### Volume per atom, density, band gap and formation energy for crystals of space group Amm2

Here are volume per atom, density, band gap and formation energy for 11 crystals of space group Amm2. The calculations used r2SCAN+rVV10 and were carried out in the unnamed plane-wave code.

```
crystal      volume per atom (Å³)  density (g/cm³)  band gap (eV)  formation energy (eV/atom)
InB5P6                      17.74            2.767            0.0                       0.208
Al3CoNiCu                   12.22            5.937            0.0                      −0.291
Ta2Co4Si3Ge                 12.64            9.913            0.0                      −0.332
Al3NiCuRu                   12.94            6.509            0.0                      −0.382
Ni2Pd4Si3                   12.91            8.966            0.0                      −0.640
AlBPN                       15.25            2.254            0.0                      −0.214
GaBPN                       15.69            3.321            0.0                       0.132
InBPN                       16.95            4.179            0.0                       0.546
GaB2As2P                    19.99            3.768            0.2                       0.272
TaAlPb2O6                   12.13            9.833            1.9                      −2.485
Sr2ZrGeO6                   12.78            5.652            3.2                      −3.059
```

The formation energy ranges from −3.059 eV/atom for Sr2ZrGeO6 to 0.546 eV/atom for InBPN. A higher formation energy tends to go with a larger volume per atom. Al3CoNiCu and Ni2Pd4Si3 run against this tendency. The formation energy of Al3CoNiCu is higher, at −0.291 eV/atom against −0.640 eV/atom. Yet its volume per atom is smaller, at 12.22 Å³ against 12.91 Å³.